Fermi velocity, formation energy and density of states near the Fermi level of crystals of space group R3m

For 10 crystals of space group R3m, the table reports Fermi velocity, formation energy and density of states near the Fermi level as obtained from calculations with rVV10. These calculations were carried out in VASP.

<table>
<tr><th>crystal</th><th>mean Fermi velocity (×10⁵ m/s)</th><th>formation energy (eV/atom)</th><th>DOS within 0.2 eV of the Fermi level (states/eV per atom)</th></tr>
<tr><td>SiPbSb2</td><td>4.685</td><td>0.2668</td><td>0.310</td></tr>
<tr><td>B2TeC</td><td>6.922</td><td>0.7878</td><td>0.219</td></tr>
<tr><td>SiPbBi2</td><td>6.523</td><td>0.3445</td><td>0.483</td></tr>
<tr><td>InSnPBr</td><td>4.933</td><td>-0.3874</td><td>0.459</td></tr>
<tr><td>HfTiN2</td><td>4.472</td><td>-1.5174</td><td>0.405</td></tr>
<tr><td>TaGeSnC</td><td>6.387</td><td>0.3283</td><td>0.426</td></tr>
<tr><td>HgSnTeSe</td><td>6.824</td><td>-0.1969</td><td>0.440</td></tr>
<tr><td>LuSnPBr</td><td>2.406</td><td>-0.9462</td><td>0.604</td></tr>
<tr><td>YSnPBr</td><td>2.962</td><td>-1.0023</td><td>0.713</td></tr>
<tr><td>SiPbAs2</td><td>3.876</td><td>0.1349</td><td>0.189</td></tr>
</table>

Where the formation energy is higher, the Fermi velocity is usually higher as well. One exception concerns SiPbSb2 and HgSnTeSe. Of the two, SiPbSb2 has the higher formation energy, at 0.2668 eV/atom compared with -0.1969 eV/atom. Its Fermi velocity of 4.685 ×10⁵ m/s is nevertheless lower than the 6.824 ×10⁵ m/s found for HgSnTeSe. A single element is replaced by the next one down its group in the series SiPbAs2 3.876 ×10⁵ m/s, SiPbSb2 4.685 ×10⁵ m/s, SiPbBi2 6.523 ×10⁵ m/s. Each replacement raises the Fermi velocity.